## A table of volume per atom, formation energy and maximum zone-centre phonon frequency without LO shift for crystals of space group P3m1

The volume per atom, formation energy and maximum zone-centre phonon frequency without LO shift of 10 crystals of space group P3m1 fill the table below. None of these numbers is measured. MACE computes them all with MACE-MPA-0.

```
crystal,volume per atom (Å³),formation energy (eV/atom),"max. phonon at Γ, no LO shift (cm⁻¹)"
ScAl2InN4,12.828,-1.059,743.3
Ta3CrMo2N6,10.257,-0.680,534.2
Ba3SrTaNbS9,27.751,-1.500,424.3
Al3Ga3AsP5,21.335,-0.509,421.6
ZrWN,13.834,-0.665,349.6
Cu4Te2SeS,22.453,-0.098,297.4
TiAlRh,15.141,-0.490,273.8
Co3Ru2W,12.950,0.175,236.1
GaIn5SbAs5,29.732,-0.233,227.3
Ir3Mo7,15.249,0.047,185.8
```

The maximum zone-centre phonon frequency without LO shift ranges from 185.8 cm⁻¹ for Ir3Mo7 up to 743.3 cm⁻¹ for ScAl2InN4. Where the maximum zone-centre phonon frequency without LO shift is higher, the formation energy tends to be lower. With a maximum zone-centre phonon frequency without LO shift of 743.3 cm⁻¹, ScAl2InN4 outranks Ba3SrTaNbS9 at 424.3 cm⁻¹. Its formation energy, however, comes out higher: −1.059 eV/atom for ScAl2InN4 against −1.500 eV/atom for Ba3SrTaNbS9. The maximum zone-centre phonon frequency without LO shift barely separates Ba3SrTaNbS9 (424.3 cm⁻¹) from Al3Ga3AsP5 (421.6 cm⁻¹). The formation energy does, with −1.500 eV/atom against −0.509 eV/atom.